The table lists the electron affinity, band gap and ionisation energy of 6 films with (10-10) faces. All values were calculated with revPBE in GPAW. All crystal structures came from an earlier relaxation with PBE.

```
crystal	crystal structure	film	electron affinity (eV)	band gap (eV)	ionisation energy (eV)
BeTe(10-10)	wurtzite	13.8 Å	2.1	3.1	5.2
C(10-10)	P6_3/mmc	8.7 Å, H-capped	0.9	2.1	3.0
MgCd2Se3(10-10)	P6_3mc	7.5 Å	4.1	1.7	5.8
GaP(10-10)	wurtzite	13.5 Å	3.7	1.5	5.1
CdS(10-10)	wurtzite	14.6 Å	4.5	1.5	5.9
InP(10-10)	wurtzite	14.6 Å	4.2	0.9	5.1
```

Of all entries, BeTe(10-10) had the largest band gap, at 3.1 eV, and InP(10-10) the smallest, at 0.9 eV. A larger band gap tended to go with a smaller electron affinity in this table. An example that did not follow was BeTe(10-10) against C(10-10). The band gap was 3.1 eV for BeTe(10-10) and 2.1 eV for C(10-10), yet the electron affinity of BeTe(10-10) (2.1 eV) was larger than that of C(10-10) (0.9 eV).